# Results on effective electron mass and band gap for crystals of space group P31m

The table below lists the effective electron mass and band gap of 10 crystals of space group P31m, as calculated with PBE in CP2K. Prior to these calculations, the crystal structures had been relaxed with PBEsol. The column for mean atomic mass requires no calculation, since it is determined by the formula.

| crystal | electron mass (mₑ) | mean atomic mass (u) | band gap (eV) |
|---|---|---|---|
| Al3GaB2N6 | 0.4 | 21.36 | 3.881 |
| Sc6Al3GaB2N12 | 0.5 | 25.42 | 2.263 |
| Al3Ga2BN6 | 0.3 | 26.27 | 3.390 |
| Sc6Al3Ga2BN12 | 0.3 | 27.88 | 2.292 |
| Sc2Al3InN6 | 0.3 | 30.81 | 2.689 |
| ScAl2Ga3N6 | 0.2 | 32.68 | 2.783 |
| Sc2AlGa3N6 | 0.2 | 34.18 | 2.513 |
| Al2Ga3InN6 | 0.2 | 38.50 | 2.173 |
| Sc2Ga3InN6 | 0.2 | 41.50 | 1.973 |
| Y2Ga3InN6 | 0.2 | 48.82 | 1.008 |

On the whole, mean atomic mass and band gap move in opposite directions across the table, although individual crystals depart from this. This does not hold for ScAl2Ga3N6 and Sc6Al3GaB2N12. The mean atomic mass is 32.68 u for ScAl2Ga3N6 and 25.42 u for Sc6Al3GaB2N12, while the band gap is 2.783 eV and 2.263 eV, so the band gap of ScAl2Ga3N6 is larger.